For 14 crystals that contain indium, formation energy and mean nearest-neighbour distance were calculated with PBEsol using VASP. The results are given below. The mean atomic mass follows directly from the composition and is not a calculation result.

```
crystal         structure  formation energy (eV/atom)  mean nearest-neighbour distance (Å)  mean atomic mass (u)
InPt2Sb            Pmn2_1                     -0.4340                                2.679                 156.7
ZrHfIn2            P2_1/m                     -0.1454                                2.841                 124.8
Sr2InPd2             C2/c                     -0.6419                                2.911                 100.6
Ga3InSb3As             Cm                     -0.1293                                2.581                  95.5
Ga5In2Sb5P2            Cm                     -0.1188                                2.535                  89.2
InAgAsCl       I2_12_12_1                     -0.2262                                2.562                  83.3
Zr2InFeCo            Cmmm                     -0.3100                                2.554                  82.4
GaInAsP            Pmc2_1                     -0.2616                                2.427                  72.6
Al2GaIn5Sb2P6          Pm                     -0.1871                                2.495                  70.4
YIn4Sb3N8            P3m1                      0.0866                                2.177                  64.1
YScIn2N4             P4mm                     -0.8910                                2.260                  52.4
In2NiF4            I4/mmm                     -1.5753                                2.230                  52.0
VInC2              P6_3mc                      0.6761                                1.945                  47.4
In2PO5                P-1                     -1.9554                                1.772                  42.6
```

Of all entries, VInC2 shows the highest formation energy (0.6761 eV/atom) and In2PO5 the lowest (-1.9554 eV/atom). No clear relation between formation energy and mean atomic mass is seen in this table.